## Calculated values of minimum direct gaps: crystals of four elements

Listed here are 12 crystals of four elements together with their minimum direct gaps, as calculated in VASP at the TASK level. Before these calculations, the structures had been relaxed using PBEsol. The mean atomic mass given for each crystal follows from its formula alone.

\begin{tabular}{lrrr}
\hline
crystal & structure & minimum direct gap (eV) & mean atomic mass (u) \\
\hline
Zn5Te2Se2S & R3m & 1.84 & 77 \\
GaCuHg2Te4 & I-4 & 0.37 & 131 \\
Al3In2As4P & Imm2 & 2.28 & 64 \\
Tl2HgSiTe4 & I-42m & 1.28 & 143 \\
AlGaAsP & Pmm2 & 2.36 & 51 \\
ZnHgSeS & P3m1 & 1.33 & 94 \\
Al2GaInN4 & R3m & 2.00 & 37 \\
MgGaInTe4 & I-4 & 2.21 & 103 \\
CaGaInTe4 & I-4 & 1.62 & 105 \\
ZnPb4Te4Se & R3m & 1.49 & 148 \\
GaInHgTe4 & I-4 & 1.50 & 128 \\
Al2GaInP4 & R3m & 2.32 & 45 \\
\hline
\end{tabular}

In terms of minimum direct gap, AlGaAsP comes top with 2.36 eV and GaCuHg2Te4 bottom with 0.37 eV. The minimum direct gap and the mean atomic mass tend to move in opposite directions across the table. The tendency does not hold for Al3In2As4P and Al2GaInN4. Although Al3In2As4P has a higher mean atomic mass (64 u, against 37 u for Al2GaInN4), its minimum direct gap of 2.28 eV is larger than the 2.00 eV of Al2GaInN4. The 4 crystals that contain mercury have a mean minimum direct gap of 1.12 eV. For the remainder the mean is 2.02 eV.